# Films that contain copper: electron affinity, ionisation energy and band gap

For 11 films that contain copper, the electron affinity, ionisation energy and band gap were calculated with PBE+D3(BJ), using CP2K. The results are gathered in the table below. The crystal structures were relaxed beforehand with PBEsol, a different method from the one used for these values.

```
crystal              crystal structure                    film  electron affinity (eV)  ionisation energy (eV)  band gap (eV)
GaCuSe2(110)                     I-42d                   4.0 Å                     3.5                    5.48            2.0
GaCuO2(11-20)                 P6_3/mmc                   5.9 Å                     4.1                    4.79            0.7
CuAsS(010)                        Pnma                   5.6 Å                     4.0                    4.94            0.9
CuCl(11-20)                   wurtzite                   5.6 Å                     3.4                    5.43            2.1
GaCu2BS4(100)                      I-4                  12.7 Å                     4.2                    5.44            1.2
Mg5Zn3Cu2O10(11-20)                  –  8 Å, Cu at the surface                     3.8                    5.12            1.3
In2CuAuO4(010)                    C2/m                   5.0 Å                     4.4                    4.55            0.2
InCuSe2(11-20)                    P3m1                   6.1 Å                     4.4                    5.02            0.6
CuSbS2(100)                       Pnma                  12.0 Å                     4.7                    5.02            0.3
AlCuSe2(110)                     I-42d                   7.9 Å                     4.0                    5.34            1.3
CuAgBr2(11-20)                     R3m                   6.1 Å                     4.0                    5.46            1.4
```

The ionisation energy of GaCuSe2(110), 5.48 eV, is the highest in the table, while that of In2CuAuO4(010), 4.55 eV, is the lowest. Crystals with a larger band gap tend to have a higher ionisation energy as well. GaCuO2(11-20) and CuSbS2(100) are one example that goes against this tendency. GaCuO2(11-20) has the larger band gap (0.7 eV against 0.3 eV), but its ionisation energy is lower: 4.79 eV against 5.02 eV. The 3 crystals that contain oxygen have a mean ionisation energy of 4.82 eV, while the others average 5.27 eV.